### Calculated change in volume per atom and distance to the site's neighbours for strontium-doped crystals

This page lists the change in volume per atom and distance to the site's neighbours of 10 strontium-doped crystals. I calculated all values with PBEsol in GPAW.

| crystal | crystal structure | defect | change in volume (%) | mean distance to neighbours (Å) |
|---|---|---|---|---|
| CsRb3 | Fm-3m | Sr-doped, cell of 32 atoms | -2.3 | 4.6815 |
| BaMn2As2 | I4/mmm | Sr-doped, cell of 25 atoms | -1.2 | 3.6650 |
| K3LiGe4 | Pnma | Sr-doped, cell of 32 atoms | -1.1 | 3.8065 |
| Ba3Sc2S6 | I4/mmm | Sr-doped, cell of 33 atoms | -0.7 | 3.4997 |
| KMgP | P4/nmm | Sr-doped, cell of 24 atoms | -0.3 | 3.5053 |
| RbKH2 | P4/mmm | Sr-doped, cell of 32 atoms | -0.1 | 2.5448 |
| La2CuSi3 | P-6m2 | Sr-doped, cell of 24 atoms | 0.7 | 3.2227 |
| CaB6 | Pm-3m | Sr-doped, cell of 28 atoms | 0.9 | 3.0462 |
| NaI | I4/mmm | Sr-doped, −1.2% biaxial strain in the (001) plane, cell of 32 atoms | 2.5 | 3.2261 |
| Mg2OsH6 | Fm-3m | Sr-doped, cell of 36 atoms | 6.2 | 2.4976 |

On the whole, distance to the site's neighbours falls as change in volume per atom rises in this table, with some exceptions. One exception is Sr-doped NaI: its change in volume per atom is larger than that of Sr-doped RbKH2 (2.5 % against -0.1 %), yet its distance to the site's neighbours is larger (3.2261 Å against 2.5448 Å). Of all entries, Sr-doped CsRb3 has the largest distance to the site's neighbours, at 4.6815 Å, and Sr-doped Mg2OsH6 has the smallest, at 2.4976 Å.